**Calculated distance to the site's neighbours and density of states near the Fermi level of point defects in crystals that contain germanium**

We begin with a table of 12 point defects in crystals that contain germanium. It shows the distance to the site's neighbours and density of states near the Fermi level of each crystal, calculated in Quantum ESPRESSO 7.5 with PBEsol.

| crystal | crystal structure | defect | mean distance to neighbours (Å) | DOS within 0.4 eV of the Fermi level (states/eV per atom) |
|---|---|---|---|---|
| SrPtGe3 | I4mm | 20% Ca | 3.3753 | 0.31 |
| Y4Ge3 | I-43d | 8.33% As | 3.0317 | 0.53 |
| Ti2Si3Ge | C222_1 | Al-doped, cell of 24 atoms | 2.8389 | 0.39 |
| ZrTi3Si3Ge | Pm | 16.7% Sb, +2.4% biaxial strain in the (001) plane | 2.7581 | 0.53 |
| LiGe | I4_1/amd | 16.7% Si | 2.7455 | 0.22 |
| TaSiGe | P3_212 | 16.7% Al | 2.7438 | 0.30 |
| LiPd2Ge | Heusler | 12.5% Al | 2.5912 | 0.45 |
| LaIrGe3 | I4mm | 16.7% Si | 2.5186 | 0.31 |
| Si4Ge3C | P-43m | 25% Al | 2.0364 | 0.27 |
| Si2GeC | P3m1 | 25% B | 2.0204 | 0.17 |
| CdGeN2 | P3m1 | 25% C | 1.8774 | 0.22 |
| ZnGeH6 | R-3 | Cu-doped, cell of 32 atoms | 1.6320 | 0.09 |

In most cases, a crystal whose density of states near the Fermi level is higher also has a distance to the site's neighbours that is larger. The trend does not hold for ZrTi3Si3Ge with 16.7% Sb and SrPtGe3 with 20% Ca. Although the density of states near the Fermi level of ZrTi3Si3Ge with 16.7% Sb is higher (0.53 states/eV per atom compared with 0.31 states/eV per atom), its distance to the site's neighbours of 2.7581 Å is smaller than the 3.3753 Å of SrPtGe3 with 20% Ca.